# Computed mean nearest-neighbour distance and surface energy of films with (100) faces that contain rhodium

For 12 films with (100) faces that contain rhodium, the table gives the mean nearest-neighbour distance and surface energy as calculated with MACE-MPA-0. The calculations were run in MACE.

| crystal | crystal structure | film | mean nearest-neighbour distance (Å) | surface energy (J/m²) |
|---|---|---|---|---|
| RhIrO4(100) | Cmmm | 6.4 Å | 1.95 | 1.244 |
| La2CdRh2(100) | P4/mbm | 3.8 Å | 2.65 | 0.811 |
| CoRh(100) | C2/m | 12.5 Å | 2.54 | 1.995 |
| FeRh2Sb(100) | I4/mmm | 8.1 Å | 2.68 | 1.459 |
| Ni2Rh3(100) | C2/m | 7.5 Å | 2.56 | 2.085 |
| Pd2Rh(100) | C2/m | 6.7 Å | 2.75 | 1.655 |
| Rh5Ir(100) | C2/m | 13.3 Å | 2.71 | 1.999 |
| LaRhGe3(100) | I4mm | 8.9 Å | 2.61 | 0.927 |
| Rh2Ru5(100) | C2/m | 4.4 Å | 2.56 | 2.592 |
| NdRh2Si2(100) | I4/mmm | 8.1 Å | 2.52 | 1.507 |
| Al3NiPtRh(100) | Amm2 | 8.5 Å | 2.53 | 1.325 |
| CeRh2P2(100) | P4/nmm | 8.2 Å | 2.47 | 1.050 |

Of all the crystals here, Pd2Rh(100) has the largest mean nearest-neighbour distance (2.75 Å), while RhIrO4(100) has the smallest (1.95 Å). In this table, the mean nearest-neighbour distance and the surface energy are not related in any clear way. Rh2Ru5(100) and Al3NiPtRh(100) are a useful pair here: almost the same mean nearest-neighbour distance (2.56 Å versus 2.53 Å), but a clearly different surface energy (2.592 J/m² versus 1.325 J/m²).